Crystals of space group R3: mean nearest-neighbour distance, elastic constant C13, Young's modulus and transverse speed of sound

Below are PET-OMAD-S results for 13 crystals of space group R3. The calculations were run in UPET and give the mean nearest-neighbour distance, elastic constant C13, Young's modulus and transverse speed of sound of each crystal.

\begin{tabular}{lrrrr}
\hline
crystal & mean nearest-neighbour distance (Å) & C13 (GPa) & Young's modulus (GPa) & transverse speed of sound (km/s) \\
\hline
SrHfC3N6 & 1.43 & 18 & 48.8 & 2.3 \\
ScAlGaInSe6 & 2.58 & 49 & 62.6 & 2.1 \\
TiAg2WO6 & 1.96 & 103 & 87.4 & 2.0 \\
Ni4Si3Ge & 2.36 & 142 & 99.0 & 2.2 \\
AlGa7As6N2 & 2.14 & 40 & 115.5 & 2.8 \\
Sc3Ga3WO12 & 1.93 & 120 & 125.3 & 2.8 \\
Li2TiMoO6 & 1.86 & 64 & 141.6 & 3.6 \\
Na2ZrMoO6 & 2.02 & 70 & 143.5 & 3.5 \\
Y2Sc3GaN6 & 2.09 & 87 & 155.7 & 3.6 \\
Li7TaO6 & 1.92 & 62 & 155.8 & 3.9 \\
Sc3Al2GaN6 & 1.95 & 121 & 169.3 & 4.1 \\
Ru4Si3Ge & 2.39 & 114 & 224.3 & 3.1 \\
Al3Ga3WO12 & 1.89 & 164 & 255.6 & 4.0 \\
\hline
\end{tabular}

- There is a tendency for transverse speed of sound and Young's modulus to move in the same direction. Crystals with a higher transverse speed of sound mostly show a higher Young's modulus.
- An example against the trend is Li2TiMoO6. Its transverse speed of sound of 3.6 km/s exceeds the 3.1 km/s of Ru4Si3Ge. Its Young's modulus of 141.6 GPa is nonetheless lower than that of Ru4Si3Ge, which is 224.3 GPa.
- The transverse speed of sound of Sc3Al2GaN6 is the highest in this set, at 4.1 km/s. At the other end, TiAg2WO6 has a transverse speed of sound of 2.0 km/s.